Calculated values of density of states near the Fermi level and work function for films with (110) faces

We calculated the density of states near the Fermi level and work function of 9 films with (110) faces with PBEsol, running VASP 6.6.1, and the values are set out in the table below.

| crystal | crystal structure | film | DOS within 0.2 eV of the Fermi level (states/eV per atom) | work function (eV) |
|---|---|---|---|---|
| LaSe(110) | – | 8 Å, La at the surface | 0.622 | 2.56 |
| Ti2ZnSn(110) | Pmmm | 11.8 Å | 1.061 | 4.27 |
| AlGa2InCu2(110) | – | 8 Å, In at the surface | 0.436 | 4.48 |
| Hf3TiC4(110) | P4/mmm | 11.4 Å | 0.163 | 4.25 |
| RhPb(110) | CsCl type | 11.7 Å | 0.927 | 4.23 |
| ZrTaCN(110) | P4/mmm | 9.0 Å | 0.410 | 2.96 |
| TiSiGe(110) | F222 | 4.2 Å | 0.510 | 3.83 |
| CuAu(110) | P4/mmm | 8.0 Å | 0.289 | 5.01 |
| TiAlCo2(110) | – | 8 Å, Ti at the surface | 0.918 | 4.72 |

In this table, knowing the work function of a crystal said little about its density of states near the Fermi level.